Calculations with PBE, carried out in ABINIT, yielded the formation energy and band gap of the 13 crystals that contain gallium shown in the table. The mean atomic mass is not a result of the calculations but follows from the chemical formula. The band gaps given by PBE tend to be smaller than measured ones.

| crystal | structure | formation energy (eV/atom) | band gap (eV) | mean atomic mass (u) |
|---|---|---|---|---|
| Ga2In4Sb3As3 | Cm | −0.162 | 0.0 | 99 |
| Ga2Cu2Pt | R3m | −0.114 | 0.0 | 92 |
| AlGa3Sb3As | P3m1 | −0.178 | 0.0 | 85 |
| AgGaS2 | R3m | −0.345 | 0.6 | 60 |
| Al2Ga4As3P3 | Cm | −0.434 | 1.0 | 54 |
| Ga4AsP2N | R3m | −0.218 | 0.0 | 54 |
| AlGaAsP | I2_12_12_1 | −0.468 | 1.3 | 51 |
| AlGa2AsPN | C222_1 | −0.434 | 0.7 | 48 |
| GaN | rock salt | 0.006 | 0.4 | 42 |
| Sc2AlGaIn2N6 | Pm | −0.659 | 1.6 | 42 |
| AlGa2N3 | Cm | −0.778 | 2.4 | 35 |
| AlGaBP3 | Pm | −0.294 | 0.9 | 33 |
| GaAl3N4 | P-43m | −1.152 | 3.3 | 26 |

In most cases, the formation energy is lower where the band gap is larger. One departure is seen for GaN, whose band gap of 0.4 eV is larger than the 0.0 eV of AlGa3Sb3As, while its formation energy of 0.006 eV/atom is higher than the −0.178 eV/atom of AlGa3Sb3As.